The table below gives the defect formation energy, outward shift of the neighbours and maximum shift of a host atom of 10 lithium vacancies, calculated with PBE in VASP.

| crystal | crystal structure | defect | defect formation energy (eV) | mean outward shift of neighbours (Å) | max. shift of a host atom (Å) |
|---|---|---|---|---|---|
| LiCu3 | I4/mmm | Li vacancy, cell of 31 atoms | 1.173 | -0.042 | 0.04 |
| Li4ZnCd3As4 | P-43m | Li vacancy (4-fold site), cell of 23 atoms | 1.593 | 0.009 | 0.08 |
| Li2Zn | R3m | Li vacancy (site 1 of 2), cell of 26 atoms | 0.560 | -0.034 | 0.10 |
| LiO | P6_3/mmc | Li vacancy (site 2 of 2), cell of 31 atoms | 0.385 | 0.014 | 0.10 |
| Li3YBi2 | P-3m1 | Li vacancy (14-fold site), cell of 35 atoms | 0.772 | -0.038 | 0.16 |
| NaLiO | P6_3/mmc | Li vacancy, cell of 23 atoms | 2.920 | 0.130 | 0.17 |
| LiAgCl2 | P3m1 | Li vacancy, cell of 35 atoms | 3.721 | 0.222 | 0.23 |
| Li2TaNbO6 | Amm2 | Li vacancy, cell of 29 atoms | 4.851 | 0.164 | 0.27 |
| Li3As | P6/mmm | Li vacancy (6-fold site), cell of 31 atoms | 1.041 | -0.094 | 0.29 |
| LiMgSb | half-Heusler | Li vacancy, cell of 47 atoms | 0.258 | -0.253 | 0.59 |

The largest outward shift of the neighbours belongs to the Li vacancy in LiAgCl2 (0.222 Å), and the smallest outward shift of the neighbours to the Li vacancy in LiMgSb (-0.253 Å). Crystals with a larger outward shift of the neighbours tend, on the whole, to have a higher defect formation energy as well. An exception can be seen in the Li vacancy in LiO, whose outward shift of the neighbours (0.014 Å) is larger than that of the Li vacancy in LiCu3 (-0.042 Å), while its defect formation energy (0.385 eV) is lower than that of the Li vacancy in LiCu3 (1.173 eV). Likewise, the Li vacancy in Li2Zn has a larger outward shift of the neighbours than the Li vacancy in Li3As, at -0.034 Å against -0.094 Å, but a lower defect formation energy, at 0.560 eV against 1.041 eV. The mean outward shift of the neighbours is 0.103 Å for the 3 crystals that contain oxygen, against -0.033 Å for the rest. The defect energies are for neutral defects, with atoms exchanged with the pure elements.